# Table of formation energy, density and volume per atom for crystals of three elements

Listed below are 8 crystals of three elements with their formation energy, density and volume per atom. The values were calculated in the unnamed code at the r2SCAN level. The mean atomic mass was obtained from the formula of each crystal, not from the calculations.

```
crystal   structure  formation energy (eV/atom)  density (g/cm³)  volume per atom (Å³)  mean atomic mass (u)
MgSn2Bi2       R-3m                       0.007              7.5                30.121                135.94
Ge3Se2S        C2/m                      -0.135              5.3                21.338                 67.98
Cu2AuCl3      P-3m1                      -0.272              6.7                17.883                 71.74
TiSi5C6        P3m1                      -0.305              3.3                10.777                 21.70
W2S5O          C2/m                      -0.510              4.2                27.039                 68.00
Bi2TeO2      I4/mmm                      -0.952              9.4                20.346                115.51
La2PN          R-3m                      -1.552              5.9                22.900                 80.70
ZrTiO4       I4_1/a                      -3.534              5.2                10.755                 33.85
```

No crystal in the table had a density above that of Bi2TeO2, which was 9.4 g/cm³, or below that of TiSi5C6, which was 3.3 g/cm³. In most cases, a higher mean atomic mass went with a higher density. MgSn2Bi2 and Bi2TeO2 went against this. With a mean atomic mass of 135.94 u, MgSn2Bi2 exceeded Bi2TeO2, at 115.51 u, yet the density of MgSn2Bi2 was 7.5 g/cm³ and thus lower than the 9.4 g/cm³ of Bi2TeO2. The atoms of MgSn2Bi2 were heavier than those of Bi2TeO2, yet MgSn2Bi2 was the less dense crystal. The reason was its larger volume per atom, 30.121 Å³ compared with 20.346 Å³.